**Computed band gaps for crystals that contain oxygen**

In GPAW 26.7.0, with LDA, the band gaps were calculated for 16 crystals that contain oxygen, and the table reports the results. Before these calculations, all structures were relaxed with PBEsol. Mean atomic masses in the table follow directly from the formulas and are not results of the calculations.

| crystal | mean atomic mass (u) | band gap (eV) |
|---|---|---|
| Hf5P5O2 (C2/m) | 90 | 0.00 |
| Ba2TiNbO6 (P4/mmm) | 51 | 0.00 |
| LaScTi2O6 (Cm) | 38 | 0.00 |
| Hf5C5O2 (C2/m) | 82 | 0.00 |
| Sr2NiMoO6 (Fm-3m) | 43 | 0.34 |
| Ba2HfPbO6 (P4/mmm) | 76 | 0.55 |
| AuSbTe2O8 (P2) | 58 | 0.58 |
| Ba2ZrPbO6 (P4/mmm) | 67 | 0.59 |
| AlInCdO4 (R3m) | 45 | 0.98 |
| MgZn3O4 (Cm) | 36 | 1.28 |
| HfCdO3 (Cm) | 68 | 2.06 |
| V2ZnO6 (C2/m) | 29 | 2.11 |
| ZrSnPb2O6 (R3m) | 72 | 2.91 |
| SrHf2PbO6 (Fm-3m) | 75 | 3.00 |
| YScO3 (C2/m) | 36 | 3.75 |
| Sr2ZrHfO6 (P4/mcc) | 54 | 3.80 |

No clear link between the mean atomic mass and the band gap appears among these crystals. Averaged over the 3 crystals that contain zirconium, the band gap comes to 2.43 eV. For the others the mean is 1.13 eV. Ba2HfPbO6 and SrHf2PbO6 have nearly the same mean atomic mass (76 u and 75 u) but clearly different band gaps: 0.55 eV and 3.00 eV.